# Crystals that contain manganese: maximum atomic spin moment, volume per atom and Fermi velocity

The table below lists maximum atomic spin moment, volume per atom and Fermi velocity for 6 crystals that contain manganese, calculated with PBEsol in GPAW 26.7.0.

| crystal | structure | max. spin moment of an atom (μB) | volume per atom (Å³) | mean Fermi velocity (×10⁵ m/s) |
|---|---|---|---|---|
| MnFePt2 | Pmmm | 3.32 | 13.827 | 3.229 |
| MnCo2Sb | Heusler | 3.31 | 13.064 | 3.522 |
| MnNiPdPt | Pmmm | 3.41 | 13.288 | 3.083 |
| MnS | rock salt | 3.71 | 15.154 | 5.809 |
| MnFeCo2 | P4/mmm | 2.78 | 11.214 | 3.400 |
| MnGa | P4/mmm | 2.37 | 12.920 | 5.264 |

The maximum atomic spin moment of MnS is the largest in the set (3.71 μB), and that of MnGa is the smallest (2.37 μB). Crystals with a larger maximum atomic spin moment tend to have a larger volume per atom as well, though not without exceptions. MnNiPdPt goes against this: its maximum atomic spin moment is larger than that of MnFePt2 (3.41 μB against 3.32 μB), yet its volume per atom is smaller (13.288 Å³ against 13.827 Å³).